Using GPAW at the PBE0@PBE level, we obtain the ionisation energy and electron affinity for 11 single layers that contain selenium. The table below summarizes them. The geometries rest on PBEsol, with which we relax each crystal before the calculations reported here.

| crystal | ionisation energy (eV) | electron affinity (eV) |
|---|---|---|
| PbSe | 5.010 | 2.63 |
| WSe2 | 5.672 | 2.82 |
| Pb2TeSe | 4.956 | 3.06 |
| SnSe | 5.463 | 3.29 |
| Al6Se5S | 6.799 | 3.36 |
| PtSnSe4 | 6.316 | 4.13 |
| PtSnSe3S | 6.308 | 4.15 |
| Sb4Se5S | 6.358 | 4.20 |
| BiSbTeSe2 | 6.180 | 4.23 |
| Zr2Se3S | 6.461 | 4.50 |
| SnSe2 | 6.793 | 4.72 |

As a rule, though not without exception, the crystals with the larger electron affinity also show the higher ionisation energy. Compare BiSbTeSe2 with Al6Se5S. The electron affinity of BiSbTeSe2 is larger (4.23 eV against 3.36 eV), while its ionisation energy is lower (6.180 eV against 6.799 eV). For the electron affinity, SnSe2 marks the upper end of the table at 4.72 eV, and PbSe marks the lower end at 2.63 eV.